Listed below are the Grüneisen parameter, volume per atom and entropy at 298 K of 15 crystals of the CsCl type. None of the values is taken from experiment: each was calculated with PBEsol, with VASP 6.6.1 used for the runs.

| crystal | Grüneisen parameter at 300 K | volume per atom (Å³) | entropy at 298 K (J/(K·mol of atoms)) |
|---|---|---|---|
| RbI | 2.238 | 41.325 | 58.84 |
| YMg | 1.198 | 26.518 | 36.80 |
| YTl | 1.930 | 26.010 | 49.38 |
| YIn | 1.790 | 25.412 | 43.96 |
| LuAu | 2.068 | 20.877 | 52.68 |
| LiMg | 1.243 | 19.865 | 27.47 |
| YRh | 1.652 | 19.334 | 38.99 |
| ZrZn | 1.489 | 17.878 | 36.05 |
| LuRu | 1.686 | 17.798 | 40.18 |
| TaMo | 1.714 | 16.322 | 32.12 |
| NbMo | 1.597 | 16.283 | 28.93 |
| InRh | 2.383 | 16.236 | 37.23 |
| LiAg | 1.925 | 15.030 | 33.78 |
| CrW | 1.672 | 13.441 | 27.42 |
| AlRu | 1.828 | 13.181 | 25.41 |

As a rule, though not without exceptions, the entropy at 298 K is higher for those crystals whose volume per atom is larger. Exceptions do occur. For LiMg, a volume per atom of 19.865 Å³ is found together with an entropy at 298 K of 27.47 J/(K·mol of atoms), and for InRh, a volume per atom of 16.236 Å³ together with an entropy at 298 K of 37.23 J/(K·mol of atoms). Thus LiMg has the larger volume per atom, but its entropy at 298 K is lower. The largest volume per atom in the table is found for RbI, at 41.325 Å³, and the smallest volume per atom for AlRu, at 13.181 Å³.